Table of density of states near the Fermi level, volume per atom and formation energy for a set of crystals of four elements

Here are 10 crystals of four elements with their density of states near the Fermi level, volume per atom and formation energy. Every value was computed with PBE, and the runs were done in CP2K 2026.2.

```
crystal     structure  DOS within 0.2 eV of the Fermi level (states/eV per atom)  volume per atom (Å³)  formation energy (eV/atom)
VW2CN2             Cm                                                        0.4                  9.82                       -0.60
YCu2PS2        I4/mmm                                                        0.9                 20.90                       -0.58
HfTi2VSi4        Pmm2                                                        0.6                 15.29                       -0.44
TaWMo2P4        P-6m2                                                        0.8                 18.30                       -0.08
Ti3Ge3S2O2         C2                                                        0.6                 15.90                       -0.97
Hf2TiCN2       I4/mmm                                                        0.3                 11.23                       -1.64
TiNbPb2O6      P4/mmm                                                        0.2                 13.23                       -2.16
HfTiNbN3         Imm2                                                        0.3                 10.72                       -1.61
ZrTi2MoC4        P2/m                                                        0.4                 10.83                       -0.67
TiTaSn2O6      P4/mmm                                                        0.4                 12.93                       -2.15
```

- At the top of the range, the density of states near the Fermi level of YCu2PS2 is highest, at 0.9 states/eV per atom. At the bottom sits TiNbPb2O6, with 0.2 states/eV per atom.
- As a rule, though not without exceptions, a crystal with a higher density of states near the Fermi level in this table also has a higher formation energy.
- Compare Ti3Ge3S2O2 with VW2CN2: the density of states near the Fermi level is higher for Ti3Ge3S2O2 (0.6 states/eV per atom against 0.4 states/eV per atom), while the formation energy is lower (-0.97 eV/atom against -0.60 eV/atom).
- We also see an exception in TiTaSn2O6 compared with HfTiNbN3. At 0.4 states/eV per atom, TiTaSn2O6 has a higher density of states near the Fermi level than HfTiNbN3 (0.3 states/eV per atom), but a lower formation energy (-2.15 eV/atom against -1.61 eV/atom).
- The 7 crystals that contain titanium have a mean density of states near the Fermi level of 0.4 states/eV per atom, compared with 0.7 states/eV per atom for the rest.